The table lists formation energies for 15 crystals of space group I-4m2, calculated with LDA in VASP. The mean atomic mass is taken from the formula rather than computed.

```
crystal     mean atomic mass (u)  formation energy (eV/atom)
Hf2SiGeO8                   48.8                     -3.2953
HfNbSiGeO8                  41.7                     -2.9572
RbGaF4                      38.5                     -2.8375
LaNbGe2O8                   42.1                     -2.6168
Sc2GeTe2S2                  68.8                     -1.0387
CdPbSeS                    107.7                     -0.4829
In2CuAsS2                   72.0                     -0.4263
VMoC                        53.0                     -0.2444
AlIn6As7                    88.6                     -0.2341
In3Sb2P                    103.2                     -0.0900
InGeSbTe4                  117.1                     -0.0532
Cu2IN                       67.0                      0.1560
Si12Sn3C                    44.1                      0.2575
Si3GeC2                     30.2                      0.3125
Si12SnC3                    30.7                      0.3399
```

The formation energy and the mean atomic mass show no clear relation in this table. Si12SnC3 shows the highest formation energy here (0.3399 eV/atom), while Hf2SiGeO8 shows the lowest (-3.2953 eV/atom). Mean formation energy: -2.9564 eV/atom for the 3 crystals that contain oxygen, -0.3618 eV/atom for the others.